The mean nearest-neighbour distance and density shown here for 15 crystals of space group Fmmm come from PBEsol calculations run in GPAW 26.7.0. Mean atomic masses in the table follow from the formulas and are not results of the calculations.

| crystal | mean atomic mass (u) | mean nearest-neighbour distance (Å) | density (g/cm³) |
|---|---|---|---|
| MnHg2Pb2 | 174.1 | 2.73 | 11.473 |
| Hf3TiSi2Ge2 | 98.1 | 2.70 | 9.537 |
| TiTaZnSi | 80.6 | 2.74 | 9.023 |
| W2MoSi6 | 70.2 | 2.59 | 8.715 |
| SrPd2As2 | 90.1 | 2.69 | 7.678 |
| ScCoSn | 74.2 | 2.65 | 7.156 |
| FeSiGe | 52.2 | 2.44 | 6.677 |
| AlCuSn | 69.7 | 2.68 | 6.651 |
| BaTeSe | 114.6 | 2.88 | 5.575 |
| Ti8Si7Ge | 40.8 | 2.61 | 4.722 |
| Rb2Pd3S4 | 68.7 | 2.60 | 4.709 |
| SiSn | 73.4 | 2.51 | 4.331 |
| Rb2K2AlGa3H16 | 20.9 | 1.91 | 2.873 |
| Al | 27.0 | 2.68 | 2.451 |
| Cs2Rb | 117.1 | 5.07 | 1.942 |

With 5.07 Å, Cs2Rb has the largest mean nearest-neighbour distance listed, while Rb2K2AlGa3H16 has the smallest at 1.91 Å. As a rule, a larger mean nearest-neighbour distance goes with a higher mean atomic mass in this table, though not in every case. Against the tendency, Al has a larger mean nearest-neighbour distance than SiSn (2.68 Å against 2.51 Å) and still a mean atomic mass that is lower, 27.0 u against 73.4 u.